### Screening films with (110) faces by work function and maximum atomic spin moment

Here we give the work function and maximum atomic spin moment for 6 films with (110) faces. These are calculated values, obtained with PW91 in SIESTA. The atomic positions and cell shapes had already been relaxed with PBE, not with the method used for these calculations.

\begin{tabular}{lrrrr}
\hline
crystal & crystal structure & film & work function (eV) & max. spin moment of an atom (μB) \\
\hline
HfCo(110) & CsCl type & 8.9 Å & 3.6 & 0.532 \\
Mn2AlGa(110) & Pmmm & 8.7 Å & 4.4 & 3.116 \\
FeCoPd2(110) & Pmmm & 8.8 Å & 4.7 & 3.212 \\
MnCoNi2(110) & Pmmm & 8.3 Å & 4.4 & 3.902 \\
Mn2NiAg(110) & P4/mmm & 8.1 Å & 4.0 & 4.161 \\
MnAlAu2(110) & Heusler & 6.8 Å & 4.4 & 4.365 \\
\hline
\end{tabular}

The work function ranges from 3.6 eV for HfCo(110) to 4.7 eV for FeCoPd2(110). Across the table, the work function does not follow the maximum atomic spin moment in any obvious way.